Crystals of four elements: formation energy and mean nearest-neighbour distance

Listed below are the formation energy and mean nearest-neighbour distance of 12 crystals of four elements. The numbers come from calculations with PBE as the method and VASP as the code. The mean atomic mass is given for reference and is obtained from the formula alone.

```
crystal      structure  mean atomic mass (u)  formation energy (eV/atom)  mean nearest-neighbour distance (Å)
Al3B5P4N4           Cm                 19.68                     -0.3354                                 1.72
NbFeSn2O6         Pmm2                 48.22                     -1.7061                                 1.97
AlInB2P4           R3m                 35.91                     -0.0481                                 2.13
GaBSbP             R3m                 58.32                     -0.0427                                 2.16
Zr3Hf2MoN6          Cm                 67.55                     -1.4637                                 2.24
MgCo6Si3Ge3      P-6m2                 52.31                     -0.3649                                 2.38
Ru2SnSeS2           Pc                 77.32                     -0.3498                                 2.38
Al6GaBiAs6         R3m                 63.58                     -0.3609                                 2.50
Al8Cu2PtRu        C222                 53.26                     -0.3769                                 2.56
ScAl2BSb4         P3m1                 74.60                      0.0835                                 2.57
Y2MgAu2Sn         P3m1                119.13                     -0.6890                                 2.87
MgIn4CdTe8       F-43m                115.49                     -0.3411                                 2.91
```

In the mean nearest-neighbour distance column, the top value is found for MgIn4CdTe8 and the bottom value for Al3B5P4N4, 2.91 Å and 1.72 Å respectively. In most pairs of crystals, the one with the larger mean nearest-neighbour distance also has the higher mean atomic mass. The tendency does not hold for Al8Cu2PtRu compared with Zr3Hf2MoN6. With 2.56 Å its mean nearest-neighbour distance is larger than the 2.24 Å of Zr3Hf2MoN6, while its mean atomic mass of 53.26 u is lower than 67.55 u. A further exception is MgCo6Si3Ge3: its mean nearest-neighbour distance of 2.38 Å is larger than that of GaBSbP (2.16 Å), yet its mean atomic mass of 52.31 u is lower than that of GaBSbP, which is 58.32 u. These results say nothing about whether every crystal listed can be made. Some are known only from calculations.